The table below lists the maximum shift of a host atom and density of states near the Fermi level of 12 hafnium vacancies, calculated with PBEsol in the unnamed plane-wave code.

\begin{tabular}{lrrrr}
\hline
crystal & crystal structure & defect & max. shift of a host atom (Å) & DOS within 0.4 eV of the Fermi level (states/eV per atom) \\
\hline
ZrHf3N4 & Pm-3m & Hf vacancy, cell of 31 atoms & 0.06 & 0.29 \\
HfTaN2 & Amm2 & Hf vacancy (site 1 of 2), cell of 35 atoms & 0.08 & 0.32 \\
Hf6Al2CN & C2/m & Hf vacancy (next to 1 C and 1 N), cell of 29 atoms & 0.11 & 0.60 \\
ZrHfN & Pmn2\_1 & Hf vacancy, cell of 23 atoms & 0.12 & 0.58 \\
Hf8C5 & R-3m & Hf vacancy (4-fold site), cell of 25 atoms & 0.12 & 0.51 \\
ZrHf4C5 & C2/m & Hf vacancy (site 2 of 2), cell of 29 atoms & 0.12 & 0.29 \\
ZrHf2TiC2N2 & P4/mmm & Hf vacancy, cell of 31 atoms & 0.14 & 0.26 \\
HfPd3 & P6\_3/mmc & Hf vacancy (site 1 of 2), cell of 31 atoms & 0.15 & 0.48 \\
Hf4TiN5 & I4/mmm & Hf vacancy (site 2 of 2), cell of 49 atoms & 0.15 & 0.29 \\
ZrHfTiN3 & Imm2 & Hf vacancy, cell of 29 atoms & 0.16 & 0.29 \\
HfReSi & P-62m & Hf vacancy, cell of 26 atoms & 0.19 & 0.52 \\
Hf3NbCo8 & R3m & Hf vacancy (next to 12 Co, 1 Hf and 3 Nb), cell of 35 atoms & 0.39 & 1.35 \\
\hline
\end{tabular}

The largest maximum shift of a host atom in the table belongs to the Hf vacancy in Hf3NbCo8 (0.39 Å), the smallest to the Hf vacancy in ZrHf3N4 (0.06 Å). Here the maximum shift of a host atom varies without clear regard to the density of states near the Fermi level. Of the crystals in the table, 7 contain nitrogen. Their mean maximum shift of a host atom is 0.12 Å, against 0.19 Å for the others.